Below are 14 crystals of three elements. For each one the table gives the elastic constant C33, bulk modulus and mean nearest-neighbour distance, as calculated with PET-MAD-S 1.6 in UPET.

| crystal | structure | C33 (GPa) | bulk modulus (GPa) | mean nearest-neighbour distance (Å) |
|---|---|---|---|---|
| B5P2N3 | R3m | 701 | 238.8 | 1.648 |
| MoTe2O9 | P4/mmm | 551 | 189.0 | 1.893 |
| ZrHf3N4 | I4/mmm | 518 | 224.7 | 2.262 |
| WMoO4 | P-42_1m | 463 | 253.7 | 1.986 |
| Nb4WSi5 | R-3m | 180 | 148.5 | 2.538 |
| LiCdCu2 | P6_3/mmc | 176 | 68.5 | 2.519 |
| CuAuSn2 | R3 | 151 | 82.7 | 2.647 |
| YZrHf2 | P-6m2 | 144 | 70.8 | 3.183 |
| SnPb4Se5 | I4/mmm | 113 | 47.8 | 3.056 |
| Pb2BrN | R-3m | 104 | 55.9 | 2.768 |
| Sr3Sc2S6 | I4/mmm | 97 | 53.2 | 2.580 |
| In2AsP | P-4m2 | 82 | 60.2 | 2.592 |
| Li2MgGa | P6_3/mmc | 62 | 31.7 | 2.681 |
| BaLiSb | P-6m2 | 60 | 30.0 | 3.082 |

For elastic constant C33, the extremes are B5P2N3 (701 GPa), with the highest value, and BaLiSb (60 GPa), with the lowest value. Crystals with a higher elastic constant C33 tend to have a higher bulk modulus as well, though there are exceptions. Exceptions exist. For SnPb4Se5, the elastic constant C33 is 113 GPa and the bulk modulus 47.8 GPa, for In2AsP they are 82 GPa and 60.2 GPa, so the elastic constant C33 of SnPb4Se5 is higher while its bulk modulus is lower. Splitting the table, the 3 entries that contain nitrogen come out at a mean elastic constant C33 of 441 GPa, compared with 189 GPa for the remainder.